Crystals of two elements: minimum direct gap, volume per atom and density

This exercise uses 15 crystals of two elements. Their minimum direct gap, volume per atom and density come from calculations with rSCAN in GPAW 26.7.0. The mean atomic mass was worked out from the formula. It is not a result of the calculations.

| crystal | mean atomic mass (u) | minimum direct gap (eV) | volume per atom (Å³) | density (g/cm³) |
|---|---|---|---|---|
| CrSi2 (P6_422) | 36 | 0.8 | 11.7 | 5.14 |
| Si3C5 (P-43m) | 18 | 1.8 | 9.2 | 3.27 |
| CaS (rock salt) | 36 | 3.6 | 23.1 | 2.59 |
| BP (zinc blende) | 21 | 3.6 | 11.6 | 2.98 |
| Li2Te (antifluorite) | 47 | 3.7 | 23.2 | 3.37 |
| TiO2 (P4_2/mnm) | 27 | 2.2 | 10.4 | 4.25 |
| PtS (P4_2/mmc) | 114 | 0.7 | 18.7 | 10.09 |
| Rb2Se (antifluorite) | 83 | 2.4 | 43.4 | 3.18 |
| BaS (rock salt) | 85 | 2.6 | 33.3 | 4.22 |
| Na2O (Pn-3m) | 21 | 1.0 | 20.8 | 1.65 |
| MgO (CsCl type) | 20 | 4.5 | 9.0 | 3.71 |
| TiO2 (P3_221) | 27 | 4.0 | 19.7 | 2.25 |
| YN (rock salt) | 51 | 1.0 | 14.6 | 5.87 |
| Ag2Se (Pn-3m) | 98 | 1.7 | 30.0 | 5.43 |
| PbS (rock salt) | 120 | 0.6 | 26.5 | 7.49 |

Rb2Se has the largest volume per atom in the table, 43.4 Å³. The smallest volume per atom belongs to MgO, with 9.0 Å³. The mean atomic mass and the volume per atom mostly rise together. A crystal with a higher mean atomic mass usually has a larger volume per atom. The trend has exceptions. One is CrSi2. Its mean atomic mass is 36 u, above the 21 u of Na2O. But its volume per atom, 11.7 Å³, is smaller than the 20.8 Å³ of Na2O.